## Volume per atom, maximum atomic spin moment and density for a set of crystals of two elements

The table lists the volume per atom, maximum atomic spin moment and density of 8 crystals of two elements, calculated with PBEsol in VASP. Values of the mean atomic mass follow from the composition and were not obtained from the calculations.

```
crystal    structure  mean atomic mass (u)  volume per atom (Å³)  max. spin moment of an atom (μB)  density (g/cm³)
Ni5Cu3          R-3m                    61                 10.68                              0.39            9.412
Fe3Co2          Fmmm                    57                 10.86                              2.38            8.731
CoCu3           C2/m                    62                 11.09                              1.38            9.345
Co5Ir           C2/m                    81                 11.10                              1.75           12.139
Co6Ir          P-3m1                    78                 11.13                              1.62           11.635
GaFe3       P6_3/mmc                    59                 11.55                              2.14            8.529
FeMo2      CdI2 type                    83                 14.05                              2.31            9.760
EuPd2    cubic Laves                   122                 18.76                              6.55           10.765
```

There is a tendency for the volume per atom to be larger in crystals whose mean atomic mass is higher. This does not hold for CoCu3 and GaFe3: CoCu3 has the higher mean atomic mass of the two, 62 u compared with 59 u, while its volume per atom of 11.09 Å³ is smaller than the 11.55 Å³ of GaFe3. With 18.76 Å³, EuPd2 has the largest volume per atom in the table, while Ni5Cu3 has the smallest, 10.68 Å³. Of the crystals in the table, 4 contain cobalt. Their mean volume per atom is 11.04 Å³, while that of the others is 13.76 Å³.